Computed density, shear modulus and Debye temperature of crystals that contain lutetium

The table lists 15 crystals that contain lutetium. For each one it gives the density, shear modulus and Debye temperature. All values were calculated with PBE in GPAW.

\begin{tabular}{lrrrr}
\hline
crystal & structure & density (g/cm³) & shear modulus (GPa) & elastic Debye temperature (K) \\
\hline
LuAu & CsCl type & 13.97 & 38.7 & 197.89 \\
LuHg & CsCl type & 12.72 & 28.6 & 172.05 \\
LuTl3 & Cu3Au type & 12.29 & 12.9 & 115.21 \\
LuH2 & fluorite & 9.31 & 62.6 & 389.89 \\
LuZnAlPd & F-43m & 8.82 & 21.3 & 201.21 \\
LuGa3 & Cu3Au type & 8.51 & 38.1 & 264.03 \\
Lu3TiH8 & Pm-3m & 8.36 & 64.0 & 429.38 \\
LuMgZn2 & Heusler & 7.17 & 37.5 & 282.81 \\
LuAl2 & cubic Laves & 6.54 & 62.1 & 377.44 \\
LuAl3 & Cu3Au type & 5.77 & 63.2 & 411.51 \\
LuYV2O8 & I-4 & 5.76 & 58.1 & 464.50 \\
LuTi3H8 & Pm-3m & 5.68 & 38.5 & 437.28 \\
LuYP2O8 & I-4m2 & 5.20 & 63.3 & 505.85 \\
LuScP2O8 & I-4m2 & 4.98 & 70.5 & 555.50 \\
CaLu2S4 & spinel & 4.71 & 15.2 & 203.49 \\
\hline
\end{tabular}

Crystals with a higher Debye temperature mostly have a higher shear modulus as well. The rule is not strict, though. Not every crystal fits. LuMgZn2 has a higher Debye temperature than LuAu, 282.81 K against 197.89 K. Yet its shear modulus is lower, 37.5 GPa against 38.7 GPa. At the top for shear modulus stands LuScP2O8, with 70.5 GPa. At the bottom stands LuTl3, with 12.9 GPa.